### Minimum direct gap, ionisation energy and electron affinity of films with (11-20) faces

For 6 films with (11-20) faces, the minimum direct gap, ionisation energy and electron affinity below were calculated with rev-vdW-DF2 in CP2K. Crystal structures come from a prior relaxation with r2SCAN.

| crystal | crystal structure | film | minimum direct gap (eV) | ionisation energy (eV) | electron affinity (eV) |
|---|---|---|---|---|---|
| AlBN2(11-20) | R3m | 5.7 Å | 2.83 | 5.523 | 2.84 |
| Ga2In2AsN3(11-20) | R3m | 7.1 Å | 0.39 | 5.109 | 4.77 |
| In5As4P(11-20) | R3m | 8.6 Å | 0.86 | 5.071 | 4.21 |
| Si3Ge2C(11-20) | P3m1 | 3.6 Å | 0.75 | 5.013 | 4.39 |
| Ge3Sn2Te4Se(11-20) | R3m | 6.4 Å | 0.72 | 4.989 | 4.36 |
| Sc3AlN4(11-20) | R-3m | 6.2 Å | 1.44 | 3.938 | 2.79 |

The electron affinity tends to be smaller where the minimum direct gap is larger. AlBN2(11-20) runs against this: its minimum direct gap is larger than that of Sc3AlN4(11-20) (2.83 eV against 1.44 eV), but its electron affinity is larger (2.84 eV against 2.79 eV). The minimum direct gap ranges from 0.39 eV for Ga2In2AsN3(11-20) to 2.83 eV for AlBN2(11-20).